The following table covers 10 crystals of space group P3m1 that contain oxygen and gives their minimum direct gaps as calculated with PBEsol in FLEUR. We relax all structures with PBE before these calculations. The formula alone sets the mean atomic mass, so this column is not a calculated result.

| crystal | minimum direct gap (eV) | mean atomic mass (u) |
|---|---|---|
| MgZn3O4 | 1.1 | 36 |
| CuScO2 | 1.3 | 35 |
| LiAlO2 | 2.0 | 16 |
| SrCeO3 | 2.0 | 55 |
| LuScO3 | 3.8 | 54 |
| YScO3 | 3.9 | 36 |
| Ba2SrZr2SnO9 | 4.0 | 54 |
| La2LuYO6 | 4.1 | 64 |
| LaLuO3 | 4.3 | 72 |
| LaYO3 | 4.3 | 55 |

Splitting the table, the 3 crystals that contain lanthanum give a mean minimum direct gap of 4.2 eV, the remaining ones 2.6 eV. The minimum direct gap and the mean atomic mass mostly increase together across the table. LiAlO2 and MgZn3O4 go the other way. LiAlO2 has the larger minimum direct gap, 2.0 eV against 1.1 eV, and still its mean atomic mass is lower, 16 u against 36 u.